# Mean nearest-neighbour distance, formation energy and minimum direct gap in a set of crystals that contain selenium

This brief collects calculated values of mean nearest-neighbour distance, formation energy and minimum direct gap for 6 crystals that contain selenium. All calculations were done with r2SCAN in VASP.

```
crystal,structure,mean nearest-neighbour distance (Å),formation energy (eV/atom),minimum direct gap (eV)
Mg2SeS,Pmmn,2.62,-1.5607,2.66
Mg3Zn3Cd2Se8,Cmm2,2.52,-1.0451,2.06
Cd5PbSe3S3,P3m1,2.60,-0.7050,1.34
Bi5Sb3Se12,Pm,2.72,-0.3620,1.17
ZnCd2Te2Se,Imm2,2.67,-0.6076,1.05
SnPb2Te2Se,Cm,3.04,-0.4648,0.65
```

The formation energy ranges from −1.5607 eV/atom for Mg2SeS to −0.3620 eV/atom for Bi5Sb3Se12. In most cases, a crystal whose formation energy is higher has a smaller minimum direct gap. For Bi5Sb3Se12 and ZnCd2Te2Se, the relation is reversed. The formation energy of Bi5Sb3Se12 is higher (−0.3620 eV/atom against −0.6076 eV/atom), but its minimum direct gap is larger (1.17 eV against 1.05 eV).